**Results for crystals of space group Imm2: mean nearest-neighbour distance and longitudinal speed of sound**

For 18 crystals of space group Imm2, we calculated the mean nearest-neighbour distance and longitudinal speed of sound with MACE-MPA-0, using MACE. The results are collected in the following table.

\begin{tabular}{lrr}
\hline
crystal & mean nearest-neighbour distance (Å) & longitudinal speed of sound (km/s) \\
\hline
Mg2Hg3Te5 & 2.84 & 3.01 \\
Ga3In2Sb5 & 2.72 & 3.72 \\
Ga5Sb4As & 2.61 & 3.98 \\
In3As2P & 2.61 & 4.22 \\
Zn5TeSe2S2 & 2.45 & 4.30 \\
Al2GaSb2As & 2.55 & 4.51 \\
Ge9Sn & 2.49 & 4.68 \\
Ge2SeS3 & 2.45 & 4.72 \\
ZnCdNiO3 & 2.04 & 4.83 \\
AlGa4As4P & 2.44 & 5.15 \\
Ga2In3P5 & 2.46 & 5.21 \\
TiNiS2 & 2.31 & 5.47 \\
Zn6CuO7 & 1.99 & 5.58 \\
Al2In3P5 & 2.45 & 5.88 \\
NaLaRu2O6 & 2.08 & 5.89 \\
Ti2AlAs & 2.59 & 6.37 \\
ZrHfTiN3 & 2.21 & 6.98 \\
Hf3Ti2Nb2C7 & 2.24 & 7.57 \\
\hline
\end{tabular}

Crystals with a higher longitudinal speed of sound mostly have a smaller mean nearest-neighbour distance. Ti2AlAs and ZnCdNiO3 go against this tendency. With a longitudinal speed of sound of 6.37 km/s, Ti2AlAs is above ZnCdNiO3 (4.83 km/s), while the mean nearest-neighbour distance of Ti2AlAs, 2.59 Å, is larger than that of ZnCdNiO3, 2.04 Å. A further case that runs against the tendency: Hf3Ti2Nb2C7 has a higher longitudinal speed of sound than Zn6CuO7 (7.57 km/s and 5.58 km/s), and still its mean nearest-neighbour distance is larger, at 2.24 Å compared with 1.99 Å for Zn6CuO7.